In this section we turn to 11 crystals that contain chromium, whose density of states near the Fermi level and net spin moment per atom were calculated with LDA using FLEUR and are set out in the table below. The geometries on which these values rest were obtained earlier by relaxation with PBEsol.

| crystal | DOS within 0.2 eV of the Fermi level (states/eV per atom) | net moment per atom (μB) |
|---|---|---|
| CrAlFe2 (Heusler) | 1.39 | 0.00 |
| Zn2Cr3Au (P-3m1) | 1.15 | 1.56 |
| CrS (NiAs type) | 1.00 | 0.99 |
| MnCr4FeB4 (P4/m) | 0.90 | 0.20 |
| SrCrO2 (P4/mmm) | 0.87 | 0.65 |
| Mn2CrAl (Heusler) | 0.83 | 0.24 |
| CrSb (NiAs type) | 0.68 | 1.23 |
| CrAu3 (Cu3Au type) | 0.55 | 1.11 |
| Ta2CrC3 (Immm) | 0.54 | 0.28 |
| CrTlTe2 (P4/mmm) | 0.49 | 1.04 |
| KCrF3 (cubic perovskite) | 0.19 | 0.80 |

If one sets the net spin moment per atom against the density of states near the Fermi level, no consistent pattern emerges for these crystals. The net spin moments per atom range from 0.00 μB for CrAlFe2 up to 1.56 μB for Zn2Cr3Au. Although the density of states near the Fermi level of CrAu3 (0.55 states/eV per atom) is close to that of Ta2CrC3 (0.54 states/eV per atom), the two are clearly apart in net spin moment per atom, with 1.11 μB against 0.28 μB.